Films that contain nickel, calculated density of states near the Fermi level and work function

Calculations with r2SCAN in VASP were performed for 9 films that contain nickel, and the resulting density of states near the Fermi level and work function are collected in the table below. All calculations were performed on structures previously relaxed with PBEsol.

```
crystal,crystal structure,film,DOS within 0.2 eV of the Fermi level (states/eV per atom),work function (eV)
Al2CoNi(100),Pmma,8.1 Å,0.459,4.904
Ni2Ge(010),Pnma,3.8 Å,1.068,4.773
TlNi2TeS(101),–,"7 Å, Te at the surface",0.971,4.411
NiPdSi2(010),Pmn2_1,5.4 Å,0.632,5.007
AlNi(11-20),P3m1,8.2 Å,0.704,4.334
CoNiSiGe(100),P2_1,9.0 Å,0.512,4.632
Al4NiCu(001),–,"13 Å, Ni at the surface",0.403,4.452
VNi2(010),Immm,5.3 Å,1.548,4.482
Fe5Ni2(100),C2/m,12.2 Å,0.800,4.554
```

The work function ranges from 4.334 eV for AlNi(11-20) to 5.007 eV for NiPdSi2(010). No clear relation between the work function and the density of states near the Fermi level is seen in this table.